Listed are 12 films that contain germanium with their work function, net spin moment per atom and mean nearest-neighbour distance, each calculated with PBEsol in Quantum ESPRESSO.

```
crystal          crystal structure                   film  work function (eV)  net moment per atom (μB)  mean nearest-neighbour distance (Å)
SrFePdGe2(100)               I-4m2                  6.4 Å                 3.8                     0.358                                 2.55
LaCoAgGe2(100)               I-4m2                  6.3 Å                 3.8                     0.025                                 2.54
MgMnGe(100)                 P4/nmm                  7.7 Å                 4.3                     0.770                                 2.52
MnGe(001)                    P2_13                  7.0 Å                 4.4                     1.082                                 2.41
CrAl2FeGe2(001)              P-4m2                 11.5 Å                 4.5                     0.511                                 2.52
TiVSiGe(100)                     –  7 Å, V at the surface                 4.5                     0.266                                 2.46
MnAlGe(100)                 P4/nmm                  3.9 Å                 4.5                     1.000                                 2.50
Mn3Ge(111)              Cu3Au type                  8.3 Å                 4.7                     1.387                                 2.48
Mn2RuGe(100)                  Ama2                  4.1 Å                 4.7                     1.424                                 2.47
MnCoGe(11-20)             P6_3/mmc                  6.0 Å                 4.8                     1.198                                 2.40
Fe3Ge(111)              Cu3Au type                  4.1 Å                 4.8                     1.726                                 2.44
LiFe6Ge4(0001)                R-3m                 19.1 Å                 4.9                     0.914                                 2.43
```

At the extremes of net spin moment per atom stand Fe3Ge(111) with 1.726 μB and LaCoAgGe2(100) with 0.025 μB. A larger net spin moment per atom mostly goes with a larger work function. An exception is Mn3Ge(111): its net spin moment per atom is larger than that of LiFe6Ge4(0001) (1.387 μB against 0.914 μB), yet its work function is smaller (4.7 eV against 4.9 eV). A further exception is MgMnGe(100). Its net spin moment per atom of 0.770 μB is larger than that of TiVSiGe(100) (0.266 μB), yet its work function of 4.3 eV is smaller than the 4.5 eV of TiVSiGe(100). A mean net spin moment per atom of 1.143 μB holds for the 6 crystals that contain manganese, and one of 0.633 μB for the others.